## A table of mean nearest-neighbour distance, formation energy and density for crystals that contain germanium

All of the numbers in the following table come from calculations with r2SCAN, run in the unnamed plane-wave code. They give the mean nearest-neighbour distance, formation energy and density of 6 crystals that contain germanium.

| crystal | mean nearest-neighbour distance (Å) | formation energy (eV/atom) | density (g/cm³) |
|---|---|---|---|
| Si6GeSn (P-42m) | 2.4076 | 0.0807 | 3.38 |
| HfGe5N8 (I-4) | 1.8547 | −0.3102 | 6.48 |
| Ti2Pd3MoGe3 (Amm2) | 2.5398 | −0.5112 | 8.73 |
| Pt8Si5Ge3 (Pm) | 2.4297 | −0.6057 | 12.76 |
| ThGe2 (Cmmm) | 2.8330 | −0.6782 | 8.89 |
| HfGeO4 (P-6m2) | 1.7787 | −2.5722 | 3.47 |

Reading down the column, we find that the density is highest for Pt8Si5Ge3, at 12.76 g/cm³, and lowest for Si6GeSn, at 3.38 g/cm³. There is a clear trend between the mean nearest-neighbour distance and the density. On the whole, the crystals with a larger mean nearest-neighbour distance also show a higher density. An exception can be found in Si6GeSn and HfGe5N8. With 2.4076 Å, Si6GeSn has a larger mean nearest-neighbour distance than HfGe5N8 with 1.8547 Å, yet its density (3.38 g/cm³) is lower than the density of HfGe5N8 (6.48 g/cm³). Two crystals can be alike in one property and quite different in another. Si6GeSn and Pt8Si5Ge3 have nearly the same mean nearest-neighbour distance, 2.4076 Å and 2.4297 Å, but their density differs clearly, at 3.38 g/cm³ and 12.76 g/cm³.